### A table of electronic permittivity and band gap for crystals of two elements

This table collects calculated electronic permittivity and band gap for 10 crystals of two elements, obtained with PBE+D3(BJ) in Quantum ESPRESSO. Before these calculations, the structures were relaxed with a different method, PBEsol.

| crystal | electronic relative permittivity | band gap (eV) |
|---|---|---|
| AlP (zinc blende) | 8.124 | 1.595 |
| ZnS (zinc blende) | 5.914 | 2.215 |
| BeSe (zinc blende) | 6.042 | 2.612 |
| AlN (zinc blende) | 4.595 | 3.309 |
| AlN (P6_3/mmc) | 4.635 | 3.434 |
| Si3N4 (I-43d) | 4.665 | 4.115 |
| Si3N4 (P6_3/m) | 4.250 | 4.320 |
| BN (wurtzite) | 4.545 | 5.255 |
| SiO2 (P4_12_12) | 2.245 | 5.625 |
| MgF2 (rutile) | 2.010 | 7.108 |

Among these crystals, the electronic permittivity is highest for AlP (8.124) and lowest for MgF2 (2.010). The electronic permittivity and the band gap tend to move in opposite directions: a higher electronic permittivity usually goes with a smaller band gap. Compared with AlN (zinc blende), Si3N4 (I-43d) has a higher electronic permittivity (4.665 against 4.595) but a larger band gap (4.115 eV against 3.309 eV), which runs against the trend. Grouping the crystals shows that the 3 which contain aluminium reach a mean electronic permittivity of 5.785, against 4.239 for the others. The band gaps here come from PBE+D3(BJ), which usually gives smaller values than measurements.